## Crystals that contain oxygen: band gap and mean nearest-neighbour distance

The data set covers 8 crystals that contain oxygen. Their band gap and mean nearest-neighbour distance are computed values, from revTPSS calculations run in VASP 6.6.1. Mean atomic mass depends only on the formula, so it is listed as given rather than computed.

| crystal | structure | mean atomic mass (u) | band gap (eV) | mean nearest-neighbour distance (Å) |
|---|---|---|---|---|
| HfO2 | P2_1/c | 70 | 4.09 | 2.08 |
| TiSnPb2O6 | P4/mmm | 68 | 1.89 | 2.14 |
| MgCd3O4 | Pm-3m | 53 | 0.00 | 2.32 |
| SnO2 | P4_2/mnm | 50 | 0.86 | 2.08 |
| SnO2 | P6_3/mmc | 50 | 1.77 | 1.92 |
| SrTiO3 | cubic perovskite | 37 | 1.91 | 2.13 |
| Mg2SiO4 | spinel | 20 | 4.99 | 1.79 |
| SiO2 | C222_1 | 20 | 5.91 | 1.62 |

The largest band gap in the table belongs to SiO2 (5.91 eV), and the smallest to MgCd3O4 (0.00 eV). In most cases, the entries with a larger mean nearest-neighbour distance are those with a smaller band gap. TiSnPb2O6 and SnO2 (P4_2/mnm) go against this tendency. The mean nearest-neighbour distance of TiSnPb2O6 is larger (2.14 Å compared with 2.08 Å), but its band gap, at 1.89 eV, is larger than the 0.86 eV of SnO2 (P4_2/mnm). Splitting the table, the 3 crystals that contain tin average 1.51 eV in band gap, and the remainder 3.38 eV.